### Comparing substitution energy and maximum gap near the Fermi level among point defects in crystals that contain sulfur

For 8 point defects in crystals that contain sulfur, we collect here the substitution energy and maximum gap near the Fermi level as calculated with PBE using GPAW.

| crystal | crystal structure | defect | substitution energy (eV) | max. gap near the Fermi level (eV) |
|---|---|---|---|---|
| AlGaCdS4 | P2 | Hg-doped, cell of 28 atoms | 1.0 | 2.13 |
| Ga2S3 | Cc | Br-doped, cell of 30 atoms | 0.8 | 1.22 |
| AlCuS2 | I-42d | Ni-doped, cell of 32 atoms | 0.7 | 1.06 |
| Zn3CdSeS3 | Cm | Cl-doped, +1.6% biaxial strain in the (001) plane, cell of 32 atoms | 1.0 | 1.30 |
| GeSn2Te2S | P3m1 | Bi-doped, cell of 24 atoms | 0.3 | 0.38 |
| CaLu2S4 | spinel | In-doped, cell of 28 atoms | 3.5 | 1.50 |
| FeS2 | Pa-3 | Ir-doped, cell of 24 atoms | 0.5 | 0.20 |
| Zn2SeS | P6_3mc | N-doped, cell of 32 atoms | 3.3 | 1.20 |

The largest maximum gap near the Fermi level in the table belongs to Hg-doped AlGaCdS4 (2.13 eV), and the smallest to Ir-doped FeS2 (0.20 eV). The maximum gap near the Fermi level and the substitution energy tend to rise together, with a larger maximum gap near the Fermi level generally accompanied by a higher substitution energy. Still, there are departures from the trend, such as Hg-doped AlGaCdS4 and N-doped Zn2SeS. Here Hg-doped AlGaCdS4 has the larger maximum gap near the Fermi level, at 2.13 eV against 1.20 eV, while its substitution energy is lower, at 1.0 eV against 3.3 eV. Compare Br-doped Ga2S3 (maximum gap near the Fermi level 1.22 eV, substitution energy 0.8 eV) with N-doped Zn2SeS (maximum gap near the Fermi level 1.20 eV, substitution energy 3.3 eV): nearly equal in maximum gap near the Fermi level, yet clearly apart in substitution energy.

Here the defects carry no charge, and their energies assume that atoms are exchanged with the pure elements.